Each row below is one of 6 crystals that contain zirconium, with its electronic permittivity and minimum direct gap as calculated by Quantum ESPRESSO 7.5 using LDA. The geometries going into these calculations come from a prior relaxation with PBEsol.

| crystal | electronic relative permittivity | minimum direct gap (eV) |
|---|---|---|
| ZrO2 (I4_1/amd) | 4.48 | 4.08 |
| ZrO2 (P4_2/mnm) | 5.14 | 3.55 |
| ZrHfO4 (P-4m2) | 5.31 | 4.32 |
| BaZrO3 (cubic perovskite) | 4.92 | 3.33 |
| ZrO2 (P4_2/nmc) | 5.58 | 4.07 |
| ZrHfO4 (Cmmm) | 4.89 | 3.58 |

The highest electronic permittivity in this set belongs to ZrO2 (P4_2/nmc) (5.58). The lowest belongs to ZrO2 (I4_1/amd) (4.48). If you compare electronic permittivity with minimum direct gap row by row, no consistent trend shows up.